# Distance to the site's neighbours and change in volume per atom for point defects in crystals that contain sulfur: calculated values

For 14 point defects in crystals that contain sulfur, we calculated distance to the site's neighbours and change in volume per atom with rev-vdW-DF2 as implemented in Quantum ESPRESSO, and the results are collected below.

```
crystal    crystal structure                                           defect  mean distance to neighbours (Å)  change in volume (%)
TiPbSe2S2               P3m1                        V-doped, cell of 24 atoms                            2.432                 −1.87
TaMoSeS3                P3m1                                         8.33% As                            2.619                  0.55
TaMo3S8                P-6m2                       Br-doped, cell of 36 atoms                            2.634                  0.12
Se5S                      P1                                            4% Sb                            2.677                  0.01
Ge4TeSe2S                 Pm                                         12.5% Sb                            2.758                 −0.20
MoS2                P6_3/mmc                                           25% Sb                            2.616                  6.06
GaBS2                  P-6m2  25% C, −1.2% biaxial strain in the (0001) plane                            1.562                 −0.78
Sn5Se7S3                P3m1                                          14.3% P                            2.546                 −2.68
W4Te3S5                 P3m1                                         11.1% Sb                            2.797                 −0.59
TiPtSe2S2               P3m1                                         12.5% Cl                            2.520                 −2.78
HgS                   P3_221                       Te-doped, cell of 24 atoms                            2.675                  3.05
Cu2TeS                  P4mm                                         12.5% Br                            2.548                  2.36
Mo4Te7S                 P3m1                                         14.3% Cl                            2.613                 −2.97
SnSeS                   P3m1                                           25% As                            2.729                 −4.60
```

In this table, the change in volume per atom and the distance to the site's neighbours show no clear relation to each other. For the distance to the site's neighbours, the extremes are W4Te3S5 with 11.1% Sb (2.797 Å) and GaBS2 with 25% C (1.562 Å).